What follows is a table of 8 crystals that contain magnesium together with their formation energy and mean nearest-neighbour distance. The values are not measured but calculated, using BLYP+D3 as implemented in SIESTA 5.4.2.

| crystal | formation energy (eV/atom) | mean nearest-neighbour distance (Å) |
|---|---|---|
| MgGeSb2 (Pna2_1) | -0.1918 | 2.72 |
| MgHg5S6 (P3m1) | -0.6038 | 2.55 |
| Mg3ZnO4 (Cmmm) | -2.7438 | 2.11 |
| Mg3ZnS4 (Cmmm) | -1.5300 | 2.61 |
| CsRbMg2I3Br3 (P-6m2) | -2.0568 | 3.06 |
| MgGeAs2 (Pna2_1) | -0.4515 | 2.50 |
| MgZnSe2 (Pmc2_1) | -1.1444 | 2.50 |
| NaLaMg4P4 (P2/m) | -1.1305 | 2.65 |

The mean nearest-neighbour distance and the formation energy of these crystals do not appear to be related in any clear way. The mean nearest-neighbour distances range from 2.11 Å for Mg3ZnO4 up to 3.06 Å for CsRbMg2I3Br3.